# Elastic constant C33, maximum zone-centre phonon frequency without LO shift and lattice parameter a across a set of crystals of space group P-3m1

This table collects calculated values for 9 crystals of space group P-3m1. The properties shown are elastic constant C33, maximum zone-centre phonon frequency without LO shift and lattice parameter a, and every value comes from rev-vdW-DF2 calculations in CP2K.

<table>
<tr><th>crystal</th><th>C33 (GPa)</th><th>max. phonon at Γ, no LO shift (cm⁻¹)</th><th>a (Å)</th></tr>
<tr><td>PtSnS4</td><td>29</td><td>338.3</td><td>3.65</td></tr>
<tr><td>Ba2Bi2Se5</td><td>50</td><td>167.8</td><td>4.45</td></tr>
<tr><td>Sr2Bi2Se5</td><td>51</td><td>189.3</td><td>4.33</td></tr>
<tr><td>Sc4GeTe7</td><td>46</td><td>253.3</td><td>4.15</td></tr>
<tr><td>CdBi4Te7</td><td>40</td><td>138.9</td><td>4.47</td></tr>
<tr><td>MoSeS</td><td>52</td><td>429.1</td><td>3.26</td></tr>
<tr><td>Cd2Bi2Se5</td><td>52</td><td>178.5</td><td>4.16</td></tr>
<tr><td>HfSeS</td><td>40</td><td>314.0</td><td>3.68</td></tr>
<tr><td>HfSnS4</td><td>40</td><td>344.0</td><td>3.67</td></tr>
</table>

It is natural to ask whether the lattice parameter a and the elastic constant C33 are linked. For the crystals in this table, there is no clear sign that they are. Looking only at the lattice parameter a, we could hardly tell PtSnS4 (3.65 Å) from HfSnS4 (3.67 Å). Their elastic constant C33, however, is clearly different, with 29 GPa for PtSnS4 and 40 GPa for HfSnS4. If we pick out the 5 crystals that contain selenium, their mean elastic constant C33 comes to 49 GPa. The others have a mean elastic constant C33 of 39 GPa.